For 9 crystals of space group Amm2, the table gives the net spin moment per atom and density of states near the Fermi level as calculated with PBE in VASP 6.6.1.

| crystal | net moment per atom (μB) | DOS within 0.2 eV of the Fermi level (states/eV per atom) |
|---|---|---|
| NbMoO5 | 0.09 | 0.3 |
| FeCo | 2.18 | 0.9 |
| Zr3RuW2Si3 | 0.01 | 0.6 |
| Fe3CoNiPt | 1.77 | 0.9 |
| Fe4CoNi | 2.17 | 0.9 |
| Co2Pt4Ge3 | 0.17 | 0.7 |
| Co3PtSi2Ge2 | 0.18 | 0.6 |
| Cd3NiS4 | 0.25 | 0.4 |
| VMoO5 | 0.09 | 0.4 |

Crystals with a higher density of states near the Fermi level tend to have a larger net spin moment per atom as well, although the trend is not strict. Compared with Cd3NiS4, Zr3RuW2Si3 has a higher density of states near the Fermi level (0.6 states/eV per atom against 0.4 states/eV per atom) but a smaller net spin moment per atom (0.01 μB against 0.25 μB), contrary to the trend. Of all crystals listed, FeCo shows the largest net spin moment per atom, at 2.18 μB, while Zr3RuW2Si3 shows the smallest, at 0.01 μB.